This page collects calculated values of maximum atomic spin moment and outward shift of the neighbours for 6 point defects in crystals that contain oxygen. All calculations were carried out in VASP 6.6.1 with r2SCAN.

| crystal | crystal structure | defect | max. spin moment of an atom (μB) | mean outward shift of neighbours (Å) |
|---|---|---|---|---|
| MgO | rock salt | Mg vacancy, cell of 53 atoms | 0.18 | 0.11 |
| Mg4SiGeO8 | P3m1 | Mg vacancy (site 1 of 2), cell of 27 atoms | 0.36 | 0.13 |
| MgV2O6 | C2/m | Mg-on-V antisite, cell of 27 atoms | 0.42 | -0.02 |
| MgGaInO4 | R3m | Mg-on-Ga antisite, cell of 28 atoms | 0.51 | 0.08 |
| Si2GeO6 | C2 | Ge vacancy, cell of 35 atoms | 0.74 | -0.03 |
| BaYCo2O5 | P4/mmm | Ba vacancy, cell of 35 atoms | 2.68 | 0.06 |

The maximum atomic spin moments range from 0.18 μB for the Mg vacancy in MgO to 2.68 μB for the Ba vacancy in BaYCo2O5. Taken as a whole, the entries with a larger maximum atomic spin moment show a smaller outward shift of the neighbours in most cases. The Mg vacancy in Mg4SiGeO8 and the Mg vacancy in MgO run counter to this tendency. The Mg vacancy in Mg4SiGeO8 has the larger maximum atomic spin moment of the two, 0.36 μB against 0.18 μB, but a larger outward shift of the neighbours, 0.13 Å against 0.11 Å.